## Calculated defect formation energy and density of states near the Fermi level of point defects in crystals that contain barium

Listed here are 9 point defects in crystals that contain barium together with their defect formation energy and density of states near the Fermi level, each obtained from a PBE calculation in CP2K 2026.2.

```
crystal    crystal structure                                                                             defect  defect formation energy (eV)  DOS within 0.4 eV of the Fermi level (states/eV per atom)
BaHfCCl                  R3m                                                       Cl vacancy, cell of 27 atoms                         3.895                                                      0.415
Ba2PdO3                 Immm                                                   O interstitial, cell of 31 atoms                        −0.132                                                      0.232
Ba3C                P6_3/mcm                                                       Ba vacancy, cell of 23 atoms                         1.343                                                      0.829
BaHfAl4                  R3m         Al-on-Hf antisite, +1% biaxial strain in the (111) plane, cell of 24 atoms                         0.251                                                      0.524
BaAl4                   Immm  Al vacancy (5-fold site), −3% biaxial strain in the (100) plane, cell of 24 atoms                         0.843                                                      0.330
BaCaGa4P4              P-3m1                                                  Ca interstitial, cell of 31 atoms                         0.197                                                      0.193
BaSrNb2O6             P4/mmm                                          O vacancy (site 2 of 3), cell of 29 atoms                         5.978                                                      0.290
Ba6NaSc                P-6m2                                  Na-on-Ba antisite (site 1 of 2), cell of 24 atoms                         0.041                                                      1.815
BaBiO3                  C2/m                                         Bi vacancy (site 1 of 2), cell of 29 atoms                         4.364                                                      0.109
```

The density of states near the Fermi level does not follow the defect formation energy in any clear way here. Of all entries, the Bi vacancy in BaBiO3 has the lowest density of states near the Fermi level at 0.109 states/eV per atom, and the Na-on-Ba antisite in Ba6NaSc the highest at 1.815 states/eV per atom. Averaged over the 3 crystals that contain oxygen, the density of states near the Fermi level is 0.210 states/eV per atom, compared with 0.684 states/eV per atom for the rest.